For 10 crystals of the CsCl type, the volume per atom and density were calculated with MS-B86bl, using VASP 6.6.1, and are collected in the following table. The mean atomic mass is not a result of the calculations but follows directly from the formula.

```
crystal  mean atomic mass (u)  volume per atom (Å³)  density (g/cm³)
CoSi                    43.51                 10.63            6.797
MnCo                    56.94                 11.44            8.267
VCo                     54.94                 12.07            7.561
CuPd                    84.98                 13.15           10.732
ZrCo                    75.08                 16.44            7.585
TiTa                   114.41                 17.22           11.032
CaSe                    59.52                 24.89            3.971
PbSe                   143.09                 26.60            8.933
SrSe                    83.30                 28.46            4.860
BaSe                   108.15                 32.17            5.583
```

Where the mean atomic mass is higher, the volume per atom is mostly larger too. This does not hold for CuPd and CaSe. The mean atomic mass of CuPd is higher (84.98 u against 59.52 u), but its volume per atom is smaller, at 13.15 Å³ against 24.89 Å³.

TiTa and SrSe also depart from the tendency. Of the two, the higher mean atomic mass belongs to TiTa (114.41 u versus 83.30 u), whereas the volume per atom of TiTa, 17.22 Å³, is smaller than the 28.46 Å³ of SrSe. When one element is exchanged for heavier members of the same group, as in CaSe 24.89 Å³, SrSe 28.46 Å³, BaSe 32.17 Å³, the volume per atom rises at each step.